Band gap, volume per atom and density of crystals that contain barium

Values for band gap, volume per atom and density of 8 crystals that contain barium come from LDA calculations run in SIESTA. The mean atomic mass is not a computed result, it follows from the formula.

\begin{tabular}{lrrrr}
\hline
crystal & band gap (eV) & volume per atom (Å³) & mean atomic mass (u) & density (g/cm³) \\
\hline
KBaInP2 (P-4m2) & 0.000 & 35.722 & 70.64 & 3.28 \\
BaSrCl4 (P4/mmm) & 5.216 & 28.366 & 61.12 & 3.58 \\
BaInP (I4\_1md) & 0.000 & 28.347 & 94.37 & 5.53 \\
Ba2BrN (R-3m) & 1.018 & 27.470 & 92.14 & 5.57 \\
Ba2SrO3 (Cmcm) & 2.456 & 18.308 & 68.38 & 6.20 \\
BaCd2SbP (P3m1) & 0.000 & 26.841 & 102.98 & 6.37 \\
Ba2TiSnO6 (Amm2) & 2.065 & 13.219 & 53.72 & 6.75 \\
BaHfO2 (R3m) & 0.000 & 18.886 & 86.95 & 7.65 \\
\hline
\end{tabular}

At 7.65 g/cm³, the density of BaHfO2 is the highest here. The density of KBaInP2, 3.28 g/cm³, is the lowest. The volume per atom and the density tend to move in opposite directions: larger volume per atom, lower density.

One exception is BaCd2SbP. Its volume per atom is larger than that of Ba2SrO3 (26.841 Å³ vs 18.308 Å³), but its density is higher (6.37 g/cm³ vs 6.20 g/cm³). BaSrCl4 and BaInP have nearly the same volume per atom (28.366 Å³, 28.347 Å³) but clearly different density: 3.58 g/cm³ vs 5.53 g/cm³.